Density of states near the Fermi level and maximum atomic spin moment for single layers: calculated values

Here we have 15 single layers. Their density of states near the Fermi level and maximum atomic spin moment were computed with PBE, using VASP.

```
crystal,DOS within 0.2 eV of the Fermi level (states/eV per atom),max. spin moment of an atom (μB)
Fe2SeS2,1.1,0.832
IrRuCl6,0.9,0.695
FeCl2,0.8,3.529
FeSbSe4,0.7,1.758
VSbSe4,0.7,1.162
ZnNiPCl,0.7,1.108
MnTe,0.6,1.674
Mn2SeS2,0.5,3.768
VWTeSe3,0.4,0.669
ZrHfMoSe6,0.4,1.487
VWSe2S2,0.3,0.541
VSn3S8,0.3,0.909
VW2Se3S3,0.3,0.547
MnGa2S4,0.3,3.971
MnAlGaSe4,0.3,4.041
```

In this table, the density of states near the Fermi level and the maximum atomic spin moment show no clear relation to each other. The maximum atomic spin moment runs from 0.541 μB for VWSe2S2 up to 4.041 μB for MnAlGaSe4.